For each of 10 crystals of space group P4/nmm, the table gives formation energy, volume per atom and density. These are MACE-MPA-0 results obtained with MACE 0.3.16.

```
crystal      formation energy (eV/atom)  volume per atom (Å³)  density (g/cm³)
CeAsS                             −1.56                  21.8            6.272
CeRh2P2                           −1.14                  16.5            8.202
ThNi2P2                           −1.03                  15.2            8.973
SrLi2TaNbO7                       −2.86                  12.4            5.434
LuNiBC                            −0.61                  11.4            9.376
TaWSi4                            −0.37                  14.0            9.458
SrPd2As2                          −0.78                  20.4            7.333
TiPtSiP                           −0.54                  15.0            8.379
SrPt2As2                          −0.77                  20.5           10.178
SrNi2As2                          −0.65                  17.6            6.697
```

As a tendency, formation energy is higher in crystals whose density is higher. One exception: ThNi2P2, with density 8.973 g/cm³, has a formation energy of −1.03 eV/atom, while SrNi2As2, with density 6.697 g/cm³, has −0.65 eV/atom. So ThNi2P2 has the higher density but its formation energy is lower.